### Crystals of space group P4mm that contain ruthenium: bulk modulus, lattice parameter a and Poisson's ratio

Calculated quantities: bulk modulus, lattice parameter a and Poisson's ratio. Set: 7 crystals of space group P4mm that contain ruthenium. Method: SevenNet-0. Program: SevenNet.

\begin{tabular}{lrrr}
\hline
crystal & bulk modulus (GPa) & a (Å) & Poisson's ratio \\
\hline
Co2Cu4PtRu & 168.20 & 2.649 & 0.391 \\
NiAgRu2 & 189.59 & 2.778 & 0.399 \\
Al2CuPtRu2 & 228.81 & 2.871 & 0.421 \\
CoRuSiGe & 195.25 & 2.896 & 0.450 \\
Al3CoNiRu & 201.56 & 2.932 & 0.368 \\
Al5Ni3CuRu & 149.68 & 2.949 & 0.402 \\
Al2CoPtRu2 & 197.72 & 2.954 & 0.399 \\
\hline
\end{tabular}

Poisson's ratio ranges from 0.368 for Al3CoNiRu to 0.450 for CoRuSiGe. The values of lattice parameter a and Poisson's ratio in the table are not related in a clear way. For the subset of 3 crystals that contain nickel, the average Poisson's ratio is 0.390. The complementary subset averages 0.415.